**Change in volume per atom, density of states near the Fermi level and distance to the site's neighbours of point defects in crystals that contain titanium**

This brief covers 19 point defects in crystals that contain titanium. Their change in volume per atom, density of states near the Fermi level and distance to the site's neighbours were calculated with PBE, run in Quantum ESPRESSO 7.5.

```
crystal,crystal structure,defect,change in volume (%),DOS within 0.4 eV of the Fermi level (states/eV per atom),mean distance to neighbours (Å)
Ti2GeC,P6_3/mmc,12.5% Al,0.41,0.408,2.94
Ti3Ir,Pm-3n,12.5% Cd,1.56,1.301,2.91
TiNbSi4,F222,25% Zr,1.97,0.287,2.91
TiAl,Pmmm,16.7% Zn,-1.18,0.825,2.87
TiNbSiGe,Pmmm,25% Ta,-0.14,0.510,2.86
TiTaSiGe,Pmm2,25% Al,-0.01,0.507,2.83
HfTiSi2,Pmc2_1,12.5% Zr,1.08,0.361,2.76
HfTiSi2Ge2,F222,25% W,-2.42,0.320,2.75
Ti8C5,R-3m,20% P,10.22,0.512,2.37
Hf3TiN4,I4/mmm,"O-doped, cell of 32 atoms",0.28,0.376,2.35
TiNb3C2N2,P3m1,16.7% Hf,1.42,0.558,2.31
Ti4C3,C2/m,"25% Pb, +3% biaxial strain in the (10-10) plane",7.53,0.591,2.31
Ti2Ta2NbC5,C2/m,6.67% B,0.59,0.311,2.24
Zr2HfTiN4,Cmmm,12.5% C,0.87,0.358,2.23
Ti2CN,P-3m1,5.56% Hf,1.40,0.404,2.22
Ti3Al2W3C4,P-3m1,11.1% Hf,0.87,0.383,2.21
Hf3Ti2N5,Immm,10% C,0.73,0.359,2.17
Ti2C,Fd-3m,25% B,2.17,0.618,2.16
TiN,rock salt,"W-doped, cell of 32 atoms",0.40,0.422,2.15
```

Sorting by density of states near the Fermi level does not bring the change in volume per atom into any clear order. Values of density of states near the Fermi level range from 0.287 states/eV per atom for TiNbSi4 with 25% Zr to 1.301 states/eV per atom for Ti3Ir with 12.5% Cd.